Here are the calculated Young's modulus and maximum zone-centre phonon frequency without LO shift for 13 crystals of space group Cc, obtained with SevenNet-0 in SevenNet 0.13.0.

| crystal | Young's modulus (GPa) | max. phonon at Γ, no LO shift (cm⁻¹) |
|---|---|---|
| GaIn2Sb3 | 35 | 170.6 |
| InCuSeS | 45 | 263.6 |
| GaIn2P3 | 74 | 338.6 |
| AlCuSeS | 68 | 388.2 |
| Li2GeS3 | 32 | 396.2 |
| BaSrIn2O5 | 107 | 601.1 |
| Ge3Sn3N8 | 138 | 763.3 |
| AlInO3 | 98 | 769.1 |
| Hf3Ge3N8 | 116 | 808.9 |
| Zr2SiN4 | 179 | 830.0 |
| Hf2SiN4 | 204 | 850.6 |
| TiSiN2O | 108 | 900.3 |
| SiGeSnO6 | 119 | 1042.1 |

In most cases, the crystal with the higher maximum zone-centre phonon frequency without LO shift also has the higher Young's modulus. Not every pair follows the tendency. TiSiN2O has a higher maximum zone-centre phonon frequency without LO shift than Ge3Sn3N8 (900.3 cm⁻¹ against 763.3 cm⁻¹), yet its Young's modulus of 108 GPa is lower than the 138 GPa of Ge3Sn3N8. Of the crystals, 4 contain silicon. Their mean maximum zone-centre phonon frequency without LO shift is 905.8 cm⁻¹, that of the others 500.0 cm⁻¹.